## Table of band gaps for crystals that contain tellurium

The table below lists the band gaps of 12 crystals that contain tellurium, as I calculated them with HSE06@PBE in GPAW. All calculations start from structures that I relaxed earlier with PBE. Unlike the other columns, the mean atomic mass comes from the formula, not from the calculations.

<table>
<tr><th>crystal</th><th>structure</th><th>band gap (eV)</th><th>mean atomic mass (u)</th></tr>
<tr><td>Cs2Zn3TeN2</td><td>P6/mmm</td><td>0.96</td><td>77.20</td></tr>
<tr><td>MoTeO6</td><td>P4mm</td><td>1.71</td><td>39.94</td></tr>
<tr><td>WMo2TeO12</td><td>I4mm</td><td>2.72</td><td>43.46</td></tr>
<tr><td>Ba3Zn3AsPTeO14</td><td>P3</td><td>4.41</td><td>46.33</td></tr>
<tr><td>TeSe3O12</td><td>P-1</td><td>1.80</td><td>34.78</td></tr>
<tr><td>Ga2Tl2Te3Se</td><td>Pma2</td><td>0.93</td><td>126.25</td></tr>
<tr><td>Ge2Bi2Te4S</td><td>Cm</td><td>0.44</td><td>122.85</td></tr>
<tr><td>Zn4TeSeS2</td><td>Pm</td><td>1.71</td><td>66.53</td></tr>
<tr><td>BeCdTeSe</td><td>P3m1</td><td>1.01</td><td>82.00</td></tr>
<tr><td>Ga2TeS2</td><td>I4_1md</td><td>2.86</td><td>66.23</td></tr>
<tr><td>MgTe</td><td>NiAs type</td><td>1.49</td><td>75.95</td></tr>
<tr><td>In2CdTe2Se2</td><td>Ama2</td><td>0.79</td><td>107.88</td></tr>
</table>

I find that a higher mean atomic mass usually goes with a smaller band gap here. One deviation concerns Ba3Zn3AsPTeO14 and TeSe3O12: with 46.33 u against 34.78 u, Ba3Zn3AsPTeO14 has the higher mean atomic mass, yet its band gap, 4.41 eV, is larger than the 1.80 eV of TeSe3O12. Averaged over the 4 crystals that contain oxygen, the band gap is 2.66 eV. For the rest it is 1.27 eV.